We consider here 10 crystals of space group Cm that contain sulfur, whose band gaps were computed with vdW-DF2 in SIESTA 5.4.2 and are listed in the table that follows. The crystal structures had previously been relaxed with PBE+D3(BJ). The mean atomic mass requires no calculation, being determined by the composition.

```
crystal	mean atomic mass (u)	band gap (eV)
W4TeS7	90.6	0.92
W4MoS10	76.8	0.88
AlGa2InS6	47.4	0.86
WMo2S6	63.1	0.83
MoSeS	69.0	0.70
In3Se2S	89.1	0.37
Ta2PdSe3S3	89.0	0.00
NbW3SeS7	79.0	0.00
TaNbPdS6	63.6	0.00
Nb2WMoS8	60.2	0.00
```

With mean atomic masses of 89.1 u and 89.0 u, In3Se2S and Ta2PdSe3S3 are hardly distinguishable in this respect, yet the band gap is 0.37 eV for the one and 0.00 eV for the other. Within this table, the mean atomic mass and the band gap show no clear relation to one another. A mean band gap of 0.00 eV is found for the 3 crystals that contain niobium, and one of 0.65 eV for the remaining crystals.